VASP calculations at the r2SCAN+rVV10 level gave the density and volume per atom of the 16 crystals that contain antimony listed here. Mean atomic mass comes from the formula, not from the calculations.

| crystal | structure | mean atomic mass (u) | density (g/cm³) | volume per atom (Å³) |
|---|---|---|---|---|
| Y2Pt2SbAs | R3m | 127 | 9.353 | 22.6 |
| In2BiSb3 | P-6m2 | 134 | 7.850 | 28.3 |
| GaBi2SbTe6 | Cm | 138 | 6.918 | 33.0 |
| Sb2Te3 | R-3m | 125 | 6.310 | 33.0 |
| GeSb2Te4 | I-4m2 | 118 | 6.261 | 31.3 |
| Sb2Te2S | R3m | 106 | 5.951 | 29.6 |
| Sb2Se3 | P-3m1 | 96 | 5.762 | 27.7 |
| Ge2SnSb2Se6 | R3m | 89 | 5.721 | 25.9 |
| GaIn3Sb4 | Pmm2 | 113 | 5.649 | 33.1 |
| GaInSb2 | P-4m2 | 107 | 5.629 | 31.6 |
| In2SbP | P-4m2 | 96 | 5.316 | 29.9 |
| SbSI | Pnma | 94 | 5.156 | 30.1 |
| Ge2BiSbS5 | R3m | 71 | 5.032 | 23.3 |
| AlBSb2 | P3m1 | 70 | 4.968 | 23.5 |
| BSbP2 | P-3m1 | 49 | 4.438 | 18.2 |
| AlBSb2 | P-6m2 | 70 | 3.912 | 29.9 |

Density and mean atomic mass mostly rise together here. Sb2Se3 runs against this: its density is higher than that of GaInSb2 (5.762 g/cm³ against 5.629 g/cm³), but its mean atomic mass is lower (96 u against 107 u).

Likewise, Ge2SnSb2Se6 has a higher density than In2SbP (5.721 g/cm³ against 5.316 g/cm³), while its mean atomic mass is lower: 89 u against 96 u. In2SbP is less dense than Ge2SnSb2Se6 although its atoms are heavier, because they take up more room: 29.9 Å³ per atom against 25.9 Å³. Density is mean atomic mass divided by volume per atom, so this accounts for the difference. The density is highest for Y2Pt2SbAs (9.353 g/cm³) and lowest for AlBSb2 (P-6m2) (3.912 g/cm³).